Calculated densities of states near the Fermi level for crystals of space group P4/nmm

For 14 crystals of space group P4/nmm, densities of states near the Fermi level were calculated with PBEsol in FLEUR. The table sums up what came out. The crystal structures had been relaxed beforehand with PBE. The mean atomic mass in the table is not a calculated result. It follows directly from the formula.

```
crystal   DOS within 0.2 eV of the Fermi level (states/eV per atom)  mean atomic mass (u)
HfBrCl                                                        1.204                 97.95
Fe2As                                                         0.939                 62.20
TaPdGe                                                        0.676                120.00
LaPdBiSb                                                      0.639                144.02
ZrPdP2                                                        0.530                 64.90
YPt2Si2                                                       0.496                107.05
TaVN                                                          0.487                 81.97
HfNiGe                                                        0.454                103.27
TaAlN                                                         0.380                 73.98
Cu2As                                                         0.359                 67.34
Cu2Sb                                                         0.319                 82.95
ScHfN2                                                        0.232                 62.87
BeCuP                                                         0.168                 34.51
PtSi                                                          0.148                111.58
```

Knowing the density of states near the Fermi level of a crystal here tells you little about its mean atomic mass. HfBrCl comes out on top for density of states near the Fermi level with 1.204 states/eV per atom, while PtSi sits at the bottom with 0.148 states/eV per atom. If we split the table, the 3 crystals that contain copper come to 0.282 states/eV per atom on average for density of states near the Fermi level, and the remaining ones to 0.562 states/eV per atom.